We use the unnamed code with r2SCAN0 to calculate the volume per atom, band gap and density of 13 crystals of four elements. The table shows the results. The formula of each crystal fixes its mean atomic mass, so this column is not a result of the calculations.

```
crystal	structure	volume per atom (Å³)	band gap (eV)	mean atomic mass (u)	density (g/cm³)
Ga3CuAs2Se2	P-4m2	22.085	1.947	73	5.46
Ti2PdPtGe2	P-4m2	17.047	1.895	90	8.81
Mg2Cd2Te3S	Cm	31.065	2.953	86	4.60
Al2GaAg3Se6	C2	24.489	2.494	77	5.20
Ca3NbVO8	Cm	13.703	6.431	30	3.65
Zn2GaAgTe4	I-42m	29.398	2.636	102	5.78
Ga3AuAs2Se2	P-4m2	23.308	1.342	89	6.36
Ca2TiPtO6	I4/m	11.173	3.632	42	6.23
MgCdTeS	Cm	28.326	3.057	74	4.34
Mg2Cd2TeS3	Cm	26.034	2.810	62	3.96
Sr2TiPtO6	I4/m	11.821	3.723	51	7.22
LaYV2O8	I-4	12.433	5.650	38	5.09
GaAgHg2Te4	I-42m	32.474	1.420	136	6.96
```

Ca3NbVO8 has the largest band gap in the table (6.431 eV), and Ga3AuAs2Se2 has the smallest band gap (1.342 eV). Most crystals follow one pattern here: the higher the mean atomic mass, the smaller the band gap. The trend breaks for Mg2Cd2Te3S and Ga3CuAs2Se2. Although the mean atomic mass of Mg2Cd2Te3S is higher (86 u, compared with 73 u for Ga3CuAs2Se2), the band gap of Mg2Cd2Te3S is larger (2.953 eV, compared with 1.947 eV). Averaged over the 4 crystals that contain oxygen, the band gap is 4.859 eV. For the remaining crystals, the mean is 2.284 eV.